Change in volume per atom and distance to the site's neighbours of oxygen-doped crystals that contain nitrogen: calculated values

This table holds calculated change in volume per atom and distance to the site's neighbours for 11 oxygen-doped crystals that contain nitrogen. The calculations used SevenNet-0 and were run in SevenNet.

| crystal | crystal structure | defect | change in volume (%) | mean distance to neighbours (Å) |
|---|---|---|---|---|
| Zr6CN3 | R3 | O-doped, cell of 30 atoms | -0.282 | 2.34 |
| Zr3HfN4 | P-6m2 | O-doped, cell of 32 atoms | -0.052 | 2.34 |
| Sc4InN5 | C2/m | O-doped, cell of 30 atoms | -0.255 | 2.31 |
| HfNbN2 | P-6m2 | O-doped, cell of 36 atoms | 0.238 | 2.29 |
| HfTi2N3 | I4/mmm | O-doped, cell of 30 atoms | 0.157 | 2.27 |
| Al2GaN3 | P-3m1 | O-doped, cell of 48 atoms | 0.663 | 2.15 |
| Zr3Ge3N8 | R3 | O-doped, cell of 28 atoms | 1.219 | 2.08 |
| Al4PN3 | Pm | O-doped, cell of 32 atoms | 0.517 | 1.98 |
| Si3Ge3N8 | Cc | O-doped, cell of 28 atoms | 0.105 | 1.90 |
| AlB5N6 | R3 | O-doped, cell of 48 atoms | 0.432 | 1.66 |
| Ca3BN3 | P4/mmm | O-doped, cell of 28 atoms | 1.116 | 1.32 |

The change in volume per atom is largest for O-doped Zr3Ge3N8 (1.219 %) and smallest for O-doped Zr6CN3 (-0.282 %). Where the change in volume per atom is larger, the distance to the site's neighbours is mostly smaller. Against this trend, O-doped Al2GaN3 has a distance to the site's neighbours of 2.15 Å, which is larger than the 1.90 Å of O-doped Si3Ge3N8, although its change in volume per atom of 0.663 % is larger than the 0.105 % of O-doped Si3Ge3N8. I found a further exception in O-doped Zr3Ge3N8 and O-doped AlB5N6. The change in volume per atom of O-doped Zr3Ge3N8 is larger (1.219 % versus 0.432 % for O-doped AlB5N6), but its distance to the site's neighbours is larger than that of O-doped AlB5N6 (2.08 Å versus 1.66 Å).